For 13 crystals of space group R3m, the effective electron mass, effective hole mass and volume per atom come from calculations with PBEsol in VASP 6.6.1. The table collects them. The mean atomic mass is not a result of the calculations. It follows from the formula.

| crystal | electron mass (mₑ) | mean atomic mass (u) | hole mass (mₑ) | volume per atom (Å³) |
|---|---|---|---|---|
| Ga5As3P2 | 0.059 | 64 | 0.1 | 21.61 |
| Al5Sb3As2 | 0.094 | 65 | 0.2 | 26.70 |
| Mg2BeCd4Se7 | 0.110 | 76 | 0.3 | 25.99 |
| SiSn | 0.124 | 73 | 0.1 | 26.83 |
| Al2Ga2InN5 | 0.183 | 38 | 0.6 | 11.79 |
| Mg3Cd2Se2S3 | 0.185 | 55 | 0.5 | 24.86 |
| SrAlInO4 | 0.299 | 42 | 6.3 | 13.34 |
| ScAlGa2N4 | 0.382 | 33 | 0.7 | 9.60 |
| ZnPbTe2 | 0.383 | 132 | 0.4 | 35.60 |
| BaSr2Nb2O8 | 0.433 | 48 | 2.5 | 16.05 |
| LaSbO3 | 0.788 | 62 | 1.3 | 20.35 |
| Zr4NiPt3Ge4 | 1.251 | 108 | 0.5 | 18.57 |
| ScB4N5 | 2.661 | 16 | 0.7 | 7.16 |

The effective electron mass is largest for ScB4N5 (2.661 mₑ) and smallest for Ga5As3P2 (0.059 mₑ). The effective hole mass and the effective electron mass tend to rise together. A larger effective hole mass usually comes with a larger effective electron mass. An exception to the trend: SrAlInO4 has a larger effective hole mass than Zr4NiPt3Ge4 (6.3 mₑ against 0.5 mₑ), but a smaller effective electron mass (0.299 mₑ against 1.251 mₑ). Al2Ga2InN5 and ZnPbTe2 also break the trend. Al2Ga2InN5 has the larger effective hole mass (0.6 mₑ against 0.4 mₑ), but its effective electron mass is smaller (0.183 mₑ against 0.383 mₑ). The mean effective electron mass is 1.075 mₑ for the 3 crystals that contain nitrogen, and 0.373 mₑ for the others.